Below are 15 crystals of space group P-4m2, each with its band gap, elastic constant C13 and volume per atom as calculated with PBE+D3(BJ) in CP2K 2026.2.

| crystal | band gap (eV) | C13 (GPa) | volume per atom (Å³) |
|---|---|---|---|
| InAlN2 | 1.1 | 129 | 12.94 |
| B2PN | 0.5 | 109 | 8.60 |
| Al2PN | 0.0 | 99 | 14.68 |
| In2PN | 0.0 | 71 | 20.50 |
| AlInP2 | 1.7 | 59 | 22.84 |
| AlBAs2 | 0.7 | 58 | 18.07 |
| Al4As3P | 1.4 | 56 | 22.16 |
| InBAs2 | 0.0 | 53 | 20.39 |
| CdHgS2 | 0.3 | 52 | 25.72 |
| Cd6SeS5 | 0.9 | 52 | 25.90 |
| GeSn2C | 0.0 | 49 | 22.27 |
| AlInB2Sb4 | 0.0 | 48 | 24.65 |
| Ga2SbP | 0.3 | 43 | 24.52 |
| CdHgTeS | 0.0 | 42 | 30.26 |
| InAlSb2 | 0.5 | 36 | 32.18 |

Crystals with a higher elastic constant C13 mostly have a smaller volume per atom. Compare AlInP2 and InBAs2. The elastic constant C13 of AlInP2 is higher, 59 GPa against 53 GPa, but its volume per atom is larger: 22.84 Å³ against 20.39 Å³. Another pair that does not fit is Cd6SeS5 and Ga2SbP. With 52 GPa against 43 GPa, Cd6SeS5 has the higher elastic constant C13. Its volume per atom, however, is larger: 25.90 Å³ for Cd6SeS5 against 24.52 Å³ for Ga2SbP. The elastic constant C13 ranges from 36 GPa for InAlSb2 up to 129 GPa for InAlN2.